This table gives 9 films with (11-20) faces with their ionisation energy, electron affinity and band gap, calculated in SIESTA with WC. The input structures are r2SCAN relaxed structures.

| crystal | crystal structure | film | ionisation energy (eV) | electron affinity (eV) | band gap (eV) |
|---|---|---|---|---|---|
| Al3GaO6(11-20) | R-3 | 9.8 Å | 7.776 | 4.37 | 3.4 |
| Ge3Sn(11-20) | P3m1 | 6.2 Å, H-capped | 4.884 | 3.04 | 1.8 |
| ZnIn4P4S(11-20) | R3m | 4.1 Å | 5.419 | 3.59 | 1.8 |
| AlInO3(11-20) | R3c | 5.2 Å | 6.402 | 4.76 | 1.6 |
| Ga2In3As5(11-20) | R3m | 8.4 Å | 4.933 | 3.86 | 1.1 |
| In5As4P(11-20) | R3m | 8.6 Å | 4.952 | 3.93 | 1.0 |
| SnPb2Te2Se(11-20) | P-3m1 | 8.9 Å | 4.507 | 3.74 | 0.8 |
| SiC2(11-20) | P3m1 | 5.9 Å | 5.054 | 4.68 | 0.4 |
| SrCuAs(11-20) | P6_3/mmc | 6.3 Å | 3.386 | 3.21 | 0.2 |

A larger electron affinity generally goes with a higher ionisation energy here, though not in every case. One exception: the electron affinity of Ga2In3As5(11-20) is larger than that of ZnIn4P4S(11-20), 3.86 eV against 3.59 eV, yet its ionisation energy, 4.933 eV, is lower than 5.419 eV. Electron affinity is largest for AlInO3(11-20) (4.76 eV) and smallest for Ge3Sn(11-20) (3.04 eV).